**C-axis Drude plasma energy and basal-plane product of resistivity and mean free path of crystals that contain nitrogen**

This table gives calculated values of the c-axis Drude plasma energy and basal-plane product of resistivity and mean free path for 13 crystals that contain nitrogen. The calculations used PBEsol as implemented in Quantum ESPRESSO. Mean atomic masses are given for reference. They follow from the chemical formulas and are not results of the calculations.

| crystal | c-axis Drude plasma energy (eV) | basal-plane product of resistivity and mean free path (×10⁻¹⁶ Ω m²) | mean atomic mass (u) |
|---|---|---|---|
| Hf2TaN3 (P-6m2) | 3.41 | 8.3 | 97 |
| HfTaCN (P3m1) | 5.03 | 28.9 | 96 |
| Hf2CN (R-3m) | 6.79 | 10.1 | 96 |
| TaVN (P4/nmm) | 3.23 | 8.6 | 82 |
| ZrHfN2 (R3m) | 5.17 | 12.4 | 74 |
| CrWCN (P3m1) | 5.03 | 9.5 | 65 |
| TiWN2 (P-6m2) | 1.25 | 27.3 | 65 |
| HfTiCN (P4/mmm) | 6.09 | 10.5 | 63 |
| MoN (WC type) | 8.65 | 6.1 | 55 |
| Nb2CN (P3m1) | 6.32 | 12.9 | 53 |
| HfTi2C2N (P-3m1) | 4.87 | 12.2 | 52 |
| ZrTiN2 (R3m) | 4.07 | 13.1 | 42 |
| TiNbCN (P3m1) | 3.07 | 9.3 | 42 |

No consistent pattern links the basal-plane product of resistivity and mean free path to the mean atomic mass in these data. Of the crystals in the table, HfTaCN has the largest basal-plane product of resistivity and mean free path at 28.9 ×10⁻¹⁶ Ω m², and MoN has the smallest, at 6.1 ×10⁻¹⁶ Ω m².